Films with (110) faces and their calculated surface energy and electron affinity

In a series of VASP 6.6.1 calculations with PBE, the surface energy and electron affinity were determined for 15 films with (110) faces, and the table summarizes the outcome.

| crystal | crystal structure | film | surface energy (J/m²) | electron affinity (eV) |
|---|---|---|---|---|
| ZnGeP2(110) | I-42d | 5.8 Å | 0.76 | 5.073 |
| CdS(110) | zinc blende | 8.3 Å | 0.34 | 4.350 |
| InCuSe2(110) | I-42d | 6.2 Å | 0.30 | 4.344 |
| SiS2(110) | I-42d | 9.5 Å | 0.56 | 4.300 |
| InBi(110) | zinc blende | 7.3 Å | 0.27 | 4.080 |
| InAgSe2(110) | I-42d | 4.4 Å | 0.22 | 4.070 |
| Sc3In2N5(110) | I4/mmm | 6.9 Å | 0.93 | 3.451 |
| NaS2(110) | I-42d | 6.9 Å | 0.24 | 3.344 |
| ScN(110) | rock salt | 12.8 Å | 2.64 | 3.114 |
| Ba2YNbO6(110) | Fm-3m | 9.0 Å | 1.19 | 2.961 |
| MgO(110) | zinc blende | 6.5 Å | 1.31 | 2.737 |
| HfO2(110) | I4_1/amd | 7.1 Å | 1.71 | 2.627 |
| CaSeO3(110) | Pnma | 5.2 Å | 0.28 | 1.808 |
| RbKCl2(110) | P4/mmm | 13.1 Å | 0.11 | 1.303 |
| CsKF2(110) | P4/mmm | 11.7 Å | 0.07 | 0.790 |

In the present set, the electron affinity varies without any clear dependence on the surface energy. The surface energy of ScN(110), 2.64 J/m², is the highest in the set, whereas that of CsKF2(110), 0.07 J/m², is the lowest.